**Table of density, formation energy and lattice parameter a: crystals with the wurtzite structure**

Below are 6 crystals with the wurtzite structure. Their density, formation energy and lattice parameter a come from SCAN calculations run in GPAW 26.7.0. The mean atomic mass needs no calculation of the crystal. It is fixed by the chemical formula.

| crystal | mean atomic mass (u) | density (g/cm³) | formation energy (eV/atom) | a (Å) |
|---|---|---|---|---|
| SiC | 20.05 | 3.210 | -0.3028 | 3.078 |
| GaN | 41.87 | 5.945 | -0.5679 | 3.215 |
| InN | 64.41 | 6.917 | -0.0755 | 3.536 |
| LiCl | 21.20 | 1.729 | -2.0869 | 3.889 |
| SiGe | 50.36 | 3.931 | 0.0440 | 3.903 |
| GaAs | 72.32 | 5.264 | -0.3701 | 3.998 |

On the whole, the mean atomic mass rises with the lattice parameter a: where the lattice parameter a is larger, the mean atomic mass tends to be higher too. LiCl and GaN go the other way. Although the lattice parameter a of LiCl is larger (3.889 Å versus 3.215 Å), its mean atomic mass of 21.20 u is lower than the 41.87 u found for GaN. No crystal here has a lattice parameter a above that of GaAs, which is 3.998 Å, and none has one below that of SiC, which is 3.078 Å.